Maximum shift of a host atom and outward shift of the neighbours of point defects in crystals that contain sulfur

SevenNet-0+D3(BJ) calculations in SevenNet supply the maximum shift of a host atom and outward shift of the neighbours for the 11 point defects in crystals that contain sulfur of this table.

<table>
<tr><th>crystal</th><th>crystal structure</th><th>defect</th><th>max. shift of a host atom (Å)</th><th>mean outward shift of neighbours (Å)</th></tr>
<tr><td>SnS2</td><td>CdI2 type</td><td>S-on-Sn antisite, +1% biaxial strain in the (0001) plane, cell of 27 atoms</td><td>0.2</td><td>0.0</td></tr>
<tr><td>Mo4SeS7</td><td>Pm</td><td>Mo vacancy (site 2 of 4), cell of 23 atoms</td><td>0.6</td><td>0.0</td></tr>
<tr><td>Sn4Se3S5</td><td>Cm</td><td>Se vacancy (site 2 of 3), cell of 23 atoms</td><td>0.8</td><td>0.0</td></tr>
<tr><td>BaS</td><td>rock salt</td><td>S vacancy, cell of 31 atoms</td><td>0.1</td><td>0.1</td></tr>
<tr><td>HfS2</td><td>CdI2 type</td><td>S vacancy, +1.5% biaxial strain in the (0001) plane, cell of 26 atoms</td><td>0.3</td><td>0.3</td></tr>
<tr><td>BiSBr</td><td>Pnma</td><td>S vacancy, cell of 23 atoms</td><td>0.6</td><td>−0.2</td></tr>
<tr><td>Al2CdS4</td><td>I-4</td><td>Al vacancy (site 1 of 2), cell of 34 atoms</td><td>0.8</td><td>−0.5</td></tr>
<tr><td>GaIn3Se2S2</td><td>P3m1</td><td>In vacancy (next to 1 In and 3 Se), cell of 31 atoms</td><td>1.3</td><td>−0.7</td></tr>
<tr><td>Cd3Hg2Se2S3</td><td>R3m</td><td>Se vacancy (next to 4 Cd), cell of 39 atoms</td><td>0.6</td><td>−0.4</td></tr>
<tr><td>Hf2PtS6</td><td>P-3m1</td><td>Pt vacancy, cell of 35 atoms</td><td>0.7</td><td>−0.2</td></tr>
<tr><td>W2Mo2Se3S5</td><td>Pm</td><td>Se-on-Mo antisite (next to 5 S and 1 Se), cell of 24 atoms</td><td>0.1</td><td>0.1</td></tr>
</table>

The maximum shift of a host atom mostly falls as the outward shift of the neighbours rises across the table. The Se vacancy in Sn4Se3S5 runs against this: its outward shift of the neighbours is larger than that of the Se vacancy in Cd3Hg2Se2S3 (0.0 Å against −0.4 Å), yet its maximum shift of a host atom is larger (0.8 Å against 0.6 Å). Of the crystals listed, the S vacancy in HfS2 has the largest outward shift of the neighbours, at 0.3 Å, and the In vacancy in GaIn3Se2S2 the smallest, at −0.7 Å.